## Results for crystals of space group P3m1: elastic constant C44, maximum zone-centre phonon frequency without LO shift and elastic constant C13

The elastic constant C44, maximum zone-centre phonon frequency without LO shift and elastic constant C13 of 13 crystals of space group P3m1 were computed in the unnamed plane-wave code at the PBEsol level and are listed here.

| crystal | C44 (GPa) | max. phonon at Γ, no LO shift (cm⁻¹) | C13 (GPa) |
|---|---|---|---|
| Al2GaSb2As | 29 | 351 | 30.4 |
| AlGa2In3As6 | 25 | 351 | 31.8 |
| Mg2ZnCdSe4 | 14 | 314 | 36.7 |
| ZnHgS2 | 20 | 333 | 48.2 |
| GeC | 131 | 775 | 53.7 |
| Al2RhIr | 29 | 378 | 93.0 |
| Al4PN3 | 63 | 744 | 97.0 |
| ZrNbSi | 61 | 405 | 103.7 |
| WGeC2 | 62 | 688 | 113.7 |
| Zr2TaSiC4 | 28 | 753 | 122.0 |
| AlCuIrRu | 89 | 352 | 139.8 |
| Ta2VMoC2 | 107 | 689 | 147.1 |
| HfTaNbC3 | 250 | 656 | 182.6 |

Crystals with a higher elastic constant C44 mostly have a higher maximum zone-centre phonon frequency without LO shift as well. The tendency fails for AlCuIrRu and Zr2TaSiC4. Although AlCuIrRu has the higher elastic constant C44, 89 GPa against 28 GPa, its maximum zone-centre phonon frequency without LO shift of 352 cm⁻¹ is lower than the 753 cm⁻¹ of Zr2TaSiC4. Of the crystals listed, 5 contain carbon. Their mean maximum zone-centre phonon frequency without LO shift is 712 cm⁻¹, while that of the others is 404 cm⁻¹.